### Calculated volume per atom and density of states at the Fermi level of crystals of the CdI2 type

This entry collects calculated values of the volume per atom and density of states at the Fermi level for 6 crystals of the CdI2 type. All calculations were carried out in GPAW at the PBE+D3(BJ) level.

```
crystal  volume per atom (Å³)  DOS at the Fermi level (states/eV per atom)
TiS2                   17.931                                        0.169
PtTe2                  23.912                                        0.452
IrS2                   16.704                                        0.464
IrTe2                  23.483                                        0.572
VS2                    16.010                                        0.701
CrBr2                  24.675                                        1.454
```

The volume per atom ranges from 16.010 Å³ for VS2 to 24.675 Å³ for CrBr2. The values of the density of states at the Fermi level and of the volume per atom appear largely unrelated in the present selection. Of the crystals listed, 3 contain sulfur. Their volume per atom averages 16.882 Å³, while the remaining crystals average 24.023 Å³.